A table of crystals that contain copper and their maximum atomic spin moment and density of states near the Fermi level

This table covers 8 crystals that contain copper. Its columns show the maximum atomic spin moment and density of states near the Fermi level. Each value is the result of a calculation with r2SCAN+rVV10, done in VASP. Before these calculations, the structures had been relaxed with PBEsol.

```
crystal,max. spin moment of an atom (μB),DOS within 0.2 eV of the Fermi level (states/eV per atom)
Mg2ZnCuO4 (P4mm),0.63,0.13
CrCu5 (Cmmm),3.58,0.40
Nd2CuO4 (I4/mmm),2.58,0.43
Co3Cu5 (Im-3m),1.89,0.62
AlCoNiCu (P4mm),1.86,0.66
Ti3Co2Cu2 (I4/mmm),1.24,0.69
CoCuPtRu (P4mm),1.77,0.96
CoCuPt (half-Heusler),2.22,1.02
```

At the top for maximum atomic spin moment stands CrCu5, with 3.58 μB. At the bottom stands Mg2ZnCuO4, with 0.63 μB. There is no obvious pattern between the density of states near the Fermi level and the maximum atomic spin moment in these data.